The following table summarizes the maximum atomic spin moment, degree of spin polarisation near the Fermi level and formation energy of 9 crystals of space group P-3m1, as calculated with VASP 6.6.1 at the PBEsol level.

| crystal | max. spin moment of an atom (μB) | degree of spin polarisation (%) | formation energy (eV/atom) |
|---|---|---|---|
| Sr2CrGeO6 | 1.89 | 100.0 | −2.291 |
| Nd2TeO2 | 2.87 | 98.6 | −2.825 |
| CoCu | 1.59 | 44.2 | 0.060 |
| Mn3Te2Se | 3.94 | 39.4 | −0.041 |
| MnCu2N2 | 2.58 | 36.8 | 0.139 |
| CrNiTe2 | 2.81 | 34.9 | −0.092 |
| Ta2CrC3 | 1.74 | 21.8 | −0.387 |
| MnCo2CuGe2 | 2.94 | 18.2 | −0.145 |
| Mn2CdGeO6 | 3.15 | 10.1 | −1.409 |

Among the crystals considered, MnCu2N2 has the highest formation energy, at 0.139 eV/atom, while the lowest formation energy, −2.825 eV/atom, is obtained for Nd2TeO2. For the crystals in the table, the formation energy gives no clear indication of the maximum atomic spin moment. Averaged over the 3 crystals that contain oxygen, the formation energy is −2.175 eV/atom. For the rest of the table, the average is −0.078 eV/atom.